**Change in volume per atom, substitution energy and maximum gap near the Fermi level of point defects in crystals that contain barium**

We calculated the change in volume per atom, substitution energy and maximum gap near the Fermi level of 8 point defects in crystals that contain barium with r2SCAN in VASP 6.6.1, and the results are listed below.

```
crystal     crystal structure                      defect  change in volume (%)  substitution energy (eV)  max. gap near the Fermi level (eV)
BaMg2Bi2                P-3m1  Te-doped, cell of 30 atoms                 0.129                     -0.35                                1.10
Ba2ZnWO6                Fm-3m  Mo-doped, cell of 40 atoms                -0.177                      0.95                                2.95
BaF2                 fluorite  La-doped, cell of 24 atoms                -1.495                      1.38                                6.92
Ba2HfTiO6               Fm-3m  Ga-doped, cell of 40 atoms                -1.079                      7.82                                2.94
Ba2TiSnO6               Fm-3m  Bi-doped, cell of 40 atoms                 2.296                      3.22                                0.88
Ba2ZnGe2O7            P-42_1m  Al-doped, cell of 24 atoms                -0.451                     -0.94                                3.60
BaZrO3       cubic perovskite  Ca-doped, cell of 35 atoms                -0.658                      0.88                                3.77
Ba2SnO4                  Pbam  Ga-doped, cell of 28 atoms                 6.513                      1.36                                2.71
```

On the whole, crystals with a larger maximum gap near the Fermi level have a smaller change in volume per atom, though not every pair follows this. Not all crystals follow this pattern. The maximum gap near the Fermi level is larger for Al-doped Ba2ZnGe2O7 (3.60 eV) than for Ga-doped Ba2HfTiO6 (2.94 eV), whereas the change in volume per atom of Al-doped Ba2ZnGe2O7 (-0.451 %) is larger than that of Ga-doped Ba2HfTiO6 (-1.079 %). The change in volume per atom ranges from -1.495 % for La-doped BaF2 up to 6.513 % for Ga-doped Ba2SnO4. All defects here are neutral. Their energies refer to atoms exchanged with the pure elements.